# Table: formation energies for crystals that contain phosphorus

This table holds the formation energies for 13 crystals that contain phosphorus. None of it is measured: the numbers were computed with PBE, using GPAW 26.7.0. The mean atomic mass column is taken from the formula, not from any of the runs.

```
crystal,mean atomic mass (u),formation energy (eV/atom)
Pt6SbP (I4mm),165.4,-0.1089
ZrHfPdP (P2_1/m),101.8,-0.9468
Ta3Nb3As2P4 (Imm2),91.3,-0.8677
Hf3CoNi2P3 (Amm2),89.4,-1.0191
Ta3Nb3P4N2 (C2),81.1,-0.7885
RePC (Pmm2),76.4,0.7036
In2PN (Pmc2_1),68.7,0.0215
CeZnCuP2 (P3m1),66.2,-0.7501
Zr2Ge2PCl (P4mm),65.7,-0.8712
AlIn4P5 (Imm2),64.1,-0.3263
Rb2K2PCl (R-3m),52.6,-0.7306
NaFeP2S7 (C2),33.2,-0.3822
Al5InPN5 (P3m1),29.2,-0.9549
```

Do not look for a trend between the formation energy and the mean atomic mass here, because the table does not show one. Of all the entries, RePC has the highest formation energy, at 0.7036 eV/atom, and Hf3CoNi2P3 has the lowest, at -1.0191 eV/atom.